Maximum shift of a host atom, defect formation energy and gap between filled and empty levels of point defects in crystals that contain indium

Below are calculated values of maximum shift of a host atom, defect formation energy and gap between filled and empty levels for 10 point defects in crystals that contain indium. The calculations used r2SCAN+D4 in the unnamed plane-wave code.

| crystal | crystal structure | defect | max. shift of a host atom (Å) | defect formation energy (eV) | gap between filled and empty levels (eV) |
|---|---|---|---|---|---|
| In5BN6 | Cm | In interstitial, cell of 37 atoms | 2.16 | 4.00 | 0.0 |
| In4PN3 | P-43m | P interstitial, cell of 33 atoms | 1.16 | 1.76 | 0.0 |
| InCuSe2 | P-4m2 | Se vacancy, cell of 31 atoms | 0.57 | 2.33 | 0.5 |
| Ga3In2P3S3 | Pmm2 | P vacancy (next to 4 Ga), cell of 32 atoms | 0.56 | 3.86 | 0.0 |
| In4AsPO10 | P1 | O vacancy (site 6 of 10), cell of 31 atoms | 0.39 | 4.74 | 2.4 |
| In4Te2SeS | P3m1 | Te vacancy (site 1 of 2), cell of 31 atoms | 0.35 | 2.11 | 0.5 |
| Al2In2BiP3 | Pm | Bi-on-In antisite (next to 1 Bi and 3 P), cell of 32 atoms | 0.26 | 1.94 | 0.5 |
| AgInTe2 | P-4m2 | Ag vacancy, cell of 31 atoms | 0.24 | 0.53 | 0.0 |
| AlGaIn2O6 | P-6m2 | Li interstitial, cell of 31 atoms | 0.15 | 0.87 | 0.0 |
| InCu7O4 | C2/m | Cu vacancy (site 4 of 4), cell of 23 atoms | 0.07 | 0.54 | 0.0 |

The defect formation energy is highest for the O vacancy in In4AsPO10, with 4.74 eV. It is lowest for the Ag vacancy in AgInTe2, with 0.53 eV. A larger maximum shift of a host atom usually goes with a higher defect formation energy here. This is a tendency, not a strict rule.

Compare the P interstitial in In4PN3 with the O vacancy in In4AsPO10. The maximum shift of a host atom of the P interstitial in In4PN3 is larger, at 1.16 Å versus 0.39 Å. Its defect formation energy, at 1.76 eV versus 4.74 eV, is lower all the same. The 4 crystals that contain phosphorus have a mean defect formation energy of 3.08 eV. The others have a mean of 1.73 eV. Each defect is neutral. The pure elements serve as the source and sink of atoms in the energies.